## Calculated band gaps of crystals of space group Pm

We calculated the band gaps of 10 crystals of space group Pm using r2SCAN as implemented in VASP 6.6.1, and the results are collected in the following table. The crystal structures used in these calculations had previously been relaxed at the rVV10 level. The mean atomic mass is not a calculated result but follows directly from the chemical formula.

```
crystal       mean atomic mass (u)  band gap (eV)
Hg3SnTe2Se2                    142            0.0
Pb4TeSeS2                      137            0.6
Ge2SnPbSe4                      98            1.0
Ge3SnTe2Se2                     94            0.7
Sn4TeSeS2                       93            0.7
Ge2Sn2TeSe2S                    88            0.7
Mn2Ge2TeSe2S                    72            0.0
Ge4Se3S                         70            1.2
MgGeSn2O4                       50            1.3
WMoO6                           47            1.7
```

- For the 6 crystals that contain tellurium, the mean band gap amounts to 0.4 eV, whereas the other crystals have a mean of 1.3 eV.
- In general, a higher mean atomic mass goes along with a smaller band gap in this set.
- For Ge2SnPbSe4 and Mn2Ge2TeSe2S the tendency does not hold. With 98 u, the mean atomic mass of Ge2SnPbSe4 is higher than the 72 u of Mn2Ge2TeSe2S, yet its band gap, 1.0 eV, is larger than 0.0 eV.

Whether each of these crystals can actually be made cannot be decided from such calculations, and some are known only on paper.